Below are calculated values of the density of states near the Fermi level and refractive index at 589 nm for 7 crystals of two elements. The method is PBEsol, and the program is Elk 10.4.9. All structures had first been relaxed with r2SCAN. The mean atomic mass follows directly from the formula. No calculation is needed for it.

```
crystal           mean atomic mass (u)  DOS within 0.2 eV of the Fermi level (states/eV per atom)  refractive index at 589 nm
ZnS (rock salt)                  48.72                                                       0.25                       3.549
Al2Mo3 (P4/mbm)                  68.36                                                       0.84                       4.140
Ga2Mo3 (P4/mbm)                  85.46                                                       0.76                       4.067
InTe (rock salt)                121.21                                                       0.49                       4.475
TiPt (CsCl type)                121.47                                                       1.39                       1.954
NbPt (CsCl type)                143.99                                                       1.51                       1.227
TaPt (CsCl type)                188.01                                                       1.36                       0.681
```

The refractive index at 589 nm ranges from 0.681 for TaPt to 4.475 for InTe. Most crystals with a higher refractive index at 589 nm have a lower mean atomic mass. The rule is not strict. InTe does not fit the pattern when set beside ZnS. Its refractive index at 589 nm is higher (4.475 against 3.549). Its mean atomic mass is higher (121.21 u against 48.72 u).